Crystals that contain iridium: volume per atom and formation energy

This table gives calculated volume per atom and formation energy of 10 crystals that contain iridium. The calculations were done with PBE in VASP.

| crystal | structure | volume per atom (Å³) | formation energy (eV/atom) |
|---|---|---|---|
| CuIr2P2I2 | F-43m | 22.761 | -0.051 |
| PdIrGe | P-62m | 15.447 | -0.251 |
| Al8NiAgIr2 | C222 | 15.885 | -0.418 |
| NiIr3Si8 | Pmmm | 15.041 | -0.481 |
| Pd3IrSi4 | P4mm | 14.317 | -0.518 |
| Pt3IrSi2Ge2 | Pm | 15.854 | -0.565 |
| Co3IrSi4 | R3 | 11.633 | -0.588 |
| Ir2RuWO8 | P2/m | 11.085 | -1.147 |
| IrWO6 | P4/mmm | 13.794 | -1.302 |
| IrRuW2O10 | Cm | 13.303 | -1.493 |

A larger volume per atom tends to come with a higher formation energy. Compare Pt3IrSi2Ge2 and NiIr3Si8. With 15.854 Å³, the volume per atom of Pt3IrSi2Ge2 is larger than the 15.041 Å³ of NiIr3Si8, yet its formation energy, -0.565 eV/atom, is lower than -0.481 eV/atom.

The calculations say nothing about whether all of these crystals can be prepared. A number of them are purely hypothetical so far.